### Single layers and their electron affinity and minimum direct gap

The table lists the electron affinity and minimum direct gap of 7 single layers. All values were calculated with LDA in VASP. The structures come from an earlier relaxation with PBE.

| crystal | electron affinity (eV) | minimum direct gap (eV) |
|---|---|---|
| MoO3 | 6.955 | 2.72 |
| ZnHgCl4 | 5.310 | 2.35 |
| MgSn2O3 | 2.952 | 2.14 |
| ZnHgI4 | 4.615 | 1.88 |
| SnBi2Te4 | 4.720 | 1.00 |
| Sc2SnTe4 | 4.801 | 0.95 |
| ZrTiSn2S8 | 6.586 | 0.23 |

Knowing the electron affinity does not help to predict the minimum direct gap in this set.